The table lists the distance to the site's neighbours and density of states near the Fermi level of 14 nickel-doped crystals, calculated with LDA in VASP.

```
crystal    crystal structure                      defect  mean distance to neighbours (Å)  DOS within 0.4 eV of the Fermi level (states/eV per atom)
CoSi2               fluorite  Ni-doped, cell of 24 atoms                            2.316                                                      0.291
Fe7Co                  Im-3m  Ni-doped, cell of 32 atoms                            2.404                                                      1.128
Co2Pd              CdI2 type  Ni-doped, cell of 27 atoms                            2.533                                                      1.072
ZnBe4Pd                F-43m  Ni-doped, cell of 24 atoms                            2.495                                                      0.168
TiNbCo4                F-43m  Ni-doped, cell of 24 atoms                            2.321                                                      1.388
Al2Cu                 I4/mcm  Ni-doped, cell of 24 atoms                            2.467                                                      0.356
MgAl2Ir              Heusler  Ni-doped, cell of 32 atoms                            2.507                                                      0.302
Mg2PtSi             P6_3/mmc  Ni-doped, cell of 32 atoms                            2.350                                                      0.237
PtSn2               fluorite  Ni-doped, cell of 24 atoms                            2.700                                                      0.363
LiHg3               P6_3/mmc  Ni-doped, cell of 24 atoms                            2.962                                                      0.311
Cr3Fe3Ir2              P-6m2  Ni-doped, cell of 24 atoms                            2.519                                                      1.046
LiAg7                  Fm-3m  Ni-doped, cell of 32 atoms                            2.755                                                      0.314
Ta2Si                 I4/mcm  Ni-doped, cell of 24 atoms                            2.553                                                      0.575
YCu4Pt                 F-43m  Ni-doped, cell of 24 atoms                            2.424                                                      0.475
```

No crystal here exceeds Ni-doped TiNbCo4 in density of states near the Fermi level, and none falls below Ni-doped ZnBe4Pd. The distance to the site's neighbours does not follow the density of states near the Fermi level in any recognisable way within this table. Among the crystals, 4 contain cobalt. Their densities of states near the Fermi level average 0.970 states/eV per atom, those of the others 0.415 states/eV per atom.